## Crystals that contain arsenic compared by effective electron mass, effective hole mass and band gap

The table below gathers 6 crystals that contain arsenic and gives their effective electron mass, effective hole mass and band gap, all calculated with HSEsol in the unnamed code. The geometry of each crystal came from an earlier relaxation with HSE06, a method other than the one used for the values here.

```
crystal      structure  electron mass (mₑ)  hole mass (mₑ)  band gap (eV)
Zn2GeSnAs4         I-4               0.043            0.10           0.75
Ga2AsP          P2_1/m               0.218            0.20           1.03
Al3GaAs2P2         P-1               0.267            0.21           1.01
Al2AsP          P2_1/m               0.226            0.21           0.97
AlGa3As2P2         P-1               0.243            0.24           1.03
Al5Ga3As4P4         Cm               0.246            0.24           1.05
```

At one end of the range stands Al5Ga3As4P4, whose band gap of 1.05 eV is the largest here. At the other end is Zn2GeSnAs4, with 0.75 eV. There is a general trend linking the two properties. Crystals whose effective hole mass is larger mostly have a band gap that is larger too. Not every crystal follows suit. Although Al3GaAs2P2 exceeds Ga2AsP in effective hole mass, with 0.21 mₑ against 0.20 mₑ, its band gap of 1.01 eV is smaller than that of Ga2AsP, which is 1.03 eV.